**Calculated net spin moments per atom of crystals of space group P3m1**

Below are 11 crystals of space group P3m1 with their net spin moments per atom. The values come from PBE calculations run in VASP 6.6.1. No calculation lies behind the mean atomic mass. It follows directly from the formula.

| crystal | mean atomic mass (u) | net moment per atom (μB) |
|---|---|---|
| VSi5C6 | 22.0 | 0.07 |
| Ca5Al4NiP5 | 34.8 | 0.00 |
| EuZnAlP2 | 61.3 | 1.39 |
| Nb3AlFe8 | 62.7 | 0.00 |
| Zr2Hf2NbVN6 | 63.9 | 0.03 |
| Ti2TaNbCo8 | 70.1 | 0.32 |
| Ti2TaCo8W | 77.7 | 0.34 |
| Ta3AlFe8 | 84.7 | 0.00 |
| Co8Ni3Ir3 | 87.4 | 1.20 |
| CeZnAgAs2 | 92.6 | 0.20 |
| CoCuAu | 106.5 | 0.00 |

The net spin moment per atom and the mean atomic mass show no clear relation in this table.